## Crystals of two elements: density and volume per atom

Using r2SCAN in the unnamed code, the density and volume per atom were calculated for 10 crystals of two elements, and the results are tabulated below. Unlike the other columns, the mean atomic mass comes from the formula alone.

<table>
<tr><th>crystal</th><th>mean atomic mass (u)</th><th>density (g/cm³)</th><th>volume per atom (Å³)</th></tr>
<tr><td>AgPt (I4_1/amd)</td><td>151.48</td><td>15.6</td><td>16.2</td></tr>
<tr><td>InSb (P4/mmm)</td><td>118.29</td><td>7.2</td><td>27.2</td></tr>
<tr><td>CoSb3 (Im-3)</td><td>106.05</td><td>7.6</td><td>23.2</td></tr>
<tr><td>LaAs2 (P2_1/c)</td><td>96.25</td><td>6.3</td><td>25.5</td></tr>
<tr><td>Al3Ag (P-6m2)</td><td>47.20</td><td>4.8</td><td>16.3</td></tr>
<tr><td>MnS (R-3m)</td><td>43.50</td><td>4.2</td><td>17.3</td></tr>
<tr><td>VSi (Pnma)</td><td>39.51</td><td>5.1</td><td>13.0</td></tr>
<tr><td>Li5Zn2 (R-3m)</td><td>23.64</td><td>2.5</td><td>16.0</td></tr>
<tr><td>TiB2 (I4_1/amd)</td><td>23.16</td><td>4.5</td><td>8.5</td></tr>
<tr><td>Li2O (Pnma)</td><td>9.96</td><td>2.2</td><td>7.6</td></tr>
</table>

Where the mean atomic mass is higher, the volume per atom is mostly larger too. Compare AgPt with LaAs2: the mean atomic mass is 151.48 u against 96.25 u, so higher for AgPt, while the volume per atom of AgPt is smaller, 16.2 Å³ against 25.5 Å³. The volume per atom of InSb is the largest in the table, at 27.2 Å³, and that of Li2O the smallest, at 7.6 Å³.